**Table of longitudinal speed of sound and density for crystals that contain tellurium**

The table below lists the longitudinal speed of sound and density of 16 crystals that contain tellurium, all calculated with PET-OMAD-S in UPET.

| crystal | structure | longitudinal speed of sound (km/s) | density (g/cm³) |
|---|---|---|---|
| CdPb2Te3 | P-3m1 | 2.85 | 8.085 |
| Hg6TeSe3S2 | C2 | 2.92 | 7.933 |
| Sb4Te3Se3 | P-1 | 2.90 | 6.362 |
| MgZnHgTe3 | P3m1 | 3.14 | 5.836 |
| ZnCd2Te3 | P3m1 | 3.35 | 5.796 |
| ZnCd2Te2Se | P3m1 | 3.43 | 5.742 |
| Cd4TeSe3 | P-43m | 3.41 | 5.709 |
| ZnCd3TeSe3 | R3m | 3.59 | 5.681 |
| Zn4Te3Se | Amm2 | 3.82 | 5.649 |
| Cd5Te2Se2S | R3m | 3.44 | 5.624 |
| Cd3Te2S | I-4m2 | 3.35 | 5.612 |
| Li2YSbTe4 | P2/m | 3.44 | 5.557 |
| Cd4TeS3 | P-43m | 3.78 | 5.196 |
| Mg2Zn3Te3Se2 | R3m | 3.84 | 4.760 |
| AlGa3Te2S4 | Cm | 3.59 | 4.103 |
| Be4TeS3 | P-43m | 6.70 | 3.364 |

The longitudinal speed of sound ranges from 2.85 km/s for CdPb2Te3 up to 6.70 km/s for Be4TeS3. Crystals with a higher longitudinal speed of sound mostly have a lower density, although the trend is not strict. One exception to this is ZnCd3TeSe3, which has a higher longitudinal speed of sound than Cd3Te2S (3.59 km/s against 3.35 km/s), yet its density of 5.681 g/cm³ is higher than the 5.612 g/cm³ of Cd3Te2S. A further exception is found in Zn4Te3Se and Li2YSbTe4, where Zn4Te3Se has the higher longitudinal speed of sound of the two (3.82 km/s versus 3.44 km/s) while its density (5.649 g/cm³) is higher than that of Li2YSbTe4 (5.557 g/cm³).